**Table of densities of states near the Fermi level for crystals that contain zirconium**

Here are 12 crystals that contain zirconium. The columns show densities of states near the Fermi level. These are calculated values. The method is PBE, and the program is FLEUR MaX-R8.1. Before these calculations, the structures were relaxed. The method for that step was PBEsol. The mean atomic mass is not a calculated result. It follows from the formula.

| crystal | structure | mean atomic mass (u) | DOS within 0.2 eV of the Fermi level (states/eV per atom) |
|---|---|---|---|
| Zr2V3Ni | R-3m | 65.7 | 1.14 |
| Zr4Ge3Sn | P3m1 | 87.7 | 0.64 |
| Zr2HfMoSi4 | Pmmm | 71.2 | 0.57 |
| ZrAg | P4/nmm | 99.5 | 0.56 |
| BaZrFe2O6 | P4/mmm | 43.6 | 0.52 |
| ZrTiCo4Si4 | C2/m | 48.7 | 0.51 |
| ZrRuSi | P-62m | 73.5 | 0.44 |
| Zr4Al2CN | P-3m1 | 55.6 | 0.38 |
| Zr4CN3 | P4/mmm | 52.4 | 0.31 |
| ZrTa3C4 | R-3m | 85.3 | 0.28 |
| ZrGe | Pnma | 81.9 | 0.23 |
| ZrHfC2 | P4/nmm | 73.4 | 0.14 |

Zr2V3Ni has the highest density of states near the Fermi level in the table, at 1.14 states/eV per atom. ZrHfC2 has the lowest, at 0.14 states/eV per atom. In this set, the density of states near the Fermi level does not follow the mean atomic mass in any clear way. 4 of the crystals contain carbon. Their mean density of states near the Fermi level is 0.28 states/eV per atom. For the others it is 0.58 states/eV per atom.